For 7 crystals that contain tellurium I have put together the Poisson's ratio, mean nearest-neighbour distance, bulk modulus and shear modulus below. None of these numbers are measured. They come from BLYP+D3(BJ) calculations run in SIESTA.

```
crystal            Poisson's ratio  mean nearest-neighbour distance (Å)  bulk modulus (GPa)  shear modulus (GPa)
Zn3TeSeS (Imm2)               0.32                                2.455               56.84                 23.2
Mg3TeSeS (Imm2)               0.37                                2.544               48.60                 14.3
Cd3TeSeS (Imm2)               0.40                                2.641               51.38                 11.0
ZnTe (P6_222)                 0.28                                2.668               64.77                 32.5
Mg2ZnCdTe4 (P3m1)             0.37                                2.733               42.92                 12.6
HgTe (P3_221)                 0.21                                2.800               34.75                 24.6
MgTe (rock salt)              0.20                                2.934               55.69                 41.2
```

The Poisson's ratio is highest for Cd3TeSeS (0.40) and lowest for MgTe (0.20). As a rough guide, the crystals whose shear modulus is higher are mostly the ones whose Poisson's ratio is lower. Compare ZnTe with HgTe: the shear modulus is 32.5 GPa for ZnTe and 24.6 GPa for HgTe, so ZnTe has the higher shear modulus. Even so, its Poisson's ratio of 0.28 is higher than the 0.21 of HgTe. Averaged over the 3 crystals that contain sulfur, the Poisson's ratio is 0.36. For the remaining crystals the mean is 0.27.